Table of mean nearest-neighbour distance and minimum direct gap for films that contain sulfur

For 10 films that contain sulfur, we report the mean nearest-neighbour distance and minimum direct gap as obtained from calculations with r2SCAN, run in VASP.

| crystal | crystal structure | film | mean nearest-neighbour distance (Å) | minimum direct gap (eV) |
|---|---|---|---|---|
| ZnGa2S4(101) | I-42m | 14.0 Å | 2.2465 | 2.4 |
| Zn2CdS3(100) | Cmc2_1 | 17.8 Å | 2.3395 | 2.6 |
| Cd2TeS(11-20) | R3m | 4.4 Å | 2.5494 | 2.5 |
| NaLuS2(11-20) | R-3m | 5.8 Å | 2.6415 | 2.2 |
| PbS(001) | rock salt | 15.0 Å | 2.8370 | 1.1 |
| ZnS(11-20) | R3m | 5.7 Å | 2.2709 | 3.2 |
| CdZnS2(11-20) | R3m | 9.9 Å | 2.3511 | 2.3 |
| BPS4(100) | I-4 | 13.2 Å | 1.9402 | 2.6 |
| BaSnS2(010) | P2_1/c | 18.7 Å | 2.6978 | 2.3 |
| Mg3HgSe2S2(11-20) | P3m1 | 10.4 Å | 2.4667 | 2.2 |

Looking at the minimum direct gap and the mean nearest-neighbour distance side by side, one tends to fall as the other rises: a larger minimum direct gap mostly comes with a smaller mean nearest-neighbour distance. Set against ZnGa2S4(101), Zn2CdS3(100) breaks the pattern: with 2.6 eV its minimum direct gap is larger than the 2.4 eV of ZnGa2S4(101), but with 2.3395 Å its mean nearest-neighbour distance is larger than the 2.2465 Å of ZnGa2S4(101). A further exception is Cd2TeS(11-20), which has a larger minimum direct gap than CdZnS2(11-20) (2.5 eV against 2.3 eV), yet its mean nearest-neighbour distance, at 2.5494 Å, is larger than that of CdZnS2(11-20), which is 2.3511 Å. Taken together, the 4 crystals in the table that contain zinc reach a mean minimum direct gap of 2.6 eV, while the others average 2.1 eV.